For 13 crystals that contain indium we calculated the band gaps with WC in Quantum ESPRESSO, and the table collects those values. Before these calculations, the crystal structures had already been relaxed with PBEsol. You get the mean atomic mass straight from the formula, so it isn't a calculated result.

| crystal | structure | mean atomic mass (u) | band gap (eV) |
|---|---|---|---|
| ScAlIn2O6 | R-3 | 39.8 | 2.3 |
| Y2AlIn2N5 | R-3m | 50.4 | 1.4 |
| Li2InBiS4 | C2/m | 58.2 | 1.3 |
| YSc2In3N6 | P3m1 | 50.6 | 1.1 |
| YIn2N3 | P-3m1 | 60.1 | 0.9 |
| YAl2InN4 | Pmmm | 39.2 | 0.8 |
| YIn3N4 | R-3m | 61.2 | 0.6 |
| YGaIn4N6 | P-3m1 | 58.5 | 0.6 |
| YSc2InN4 | P4/mmm | 43.7 | 0.3 |
| BaInBi | I4_1md | 153.7 | 0.0 |
| In2AsN | R3m | 79.6 | 0.0 |
| InAgAu2 | Pmm2 | 154.2 | 0.0 |
| InCo4Bi | P-6m2 | 93.3 | 0.0 |

For ScAlIn2O6 and YAl2InN4 the mean atomic mass hardly differs (39.8 u and 39.2 u), while the band gap clearly does (2.3 eV and 0.8 eV). Now compare mean atomic mass with band gap: crystals with a higher mean atomic mass mostly have a smaller band gap. Not every crystal fits, though. YIn2N3 has a mean atomic mass of 60.1 u against 43.7 u for YSc2InN4, but its band gap, at 0.9 eV, is larger than the 0.3 eV of YSc2InN4. The 3 crystals that contain aluminium have a mean band gap of 1.5 eV, and the rest have one of 0.5 eV. With WC, the calculated band gaps usually come out smaller than the measured values.